### Density, volume per atom and band gap for a set of crystals that contain calcium

Each row gives the calculated density, volume per atom and band gap of one of 9 crystals that contain calcium (rev-vdW-DF2, CP2K 2026.2).

```
crystal              density (g/cm³)  volume per atom (Å³)  band gap (eV)
CaTiO3 (P4mm)                  3.822                 11.81          2.052
CaF2 (fluorite)                3.148                 13.73          7.029
CaSb2O6 (P-31m)                4.985                 14.05          2.122
CaCN2 (R-3m)                   2.275                 14.62          3.441
CaCuP (P6_3/mmc)               4.031                 18.48          0.000
CaAl2 (cubic Laves)            2.436                 21.36          0.000
CaS (rock salt)                2.611                 22.94          2.518
CaPbS2 (P4/mmm)                5.082                 25.44          0.709
Cs2Ca2BrCl5 (Cmmm)             3.091                 32.40          4.963
```

No clear link between volume per atom and band gap appears in these values. Cs2Ca2BrCl5 has the largest volume per atom in the table, 32.40 Å³, and CaTiO3 the smallest, 11.81 Å³.